## Crystals of three elements compared by Fermi velocity and density of states near the Fermi level

PySCF calculations with RPBE gave the Fermi velocity and density of states near the Fermi level of the 6 crystals of three elements in the table. Before the property calculations, each structure was relaxed with PBE. Mean atomic masses come from the chemical formulas, not from the calculations.

```
crystal	structure	mean atomic mass (u)	mean Fermi velocity (×10⁵ m/s)	DOS within 0.2 eV of the Fermi level (states/eV per atom)
VNi2Si	Pmm2	49.1	2.62	0.748
CoCuC2	Amm2	36.6	2.09	0.682
TaNbSi2	Amm2	82.5	6.89	0.380
WSiGe	I4mm	94.9	4.73	0.189
HgSbSe2	P3m1	120.1	2.72	0.603
Ni2SiGe	Pmm2	54.5	5.66	0.324
```

A higher density of states near the Fermi level generally goes with a lower Fermi velocity here, though not in every case. An exception: TaNbSi2 has a higher density of states near the Fermi level than WSiGe (0.380 states/eV per atom against 0.189 states/eV per atom), yet its Fermi velocity is higher (6.89 ×10⁵ m/s against 4.73 ×10⁵ m/s). The highest Fermi velocity belongs to TaNbSi2, at 6.89 ×10⁵ m/s, and the lowest Fermi velocity to CoCuC2, at 2.09 ×10⁵ m/s.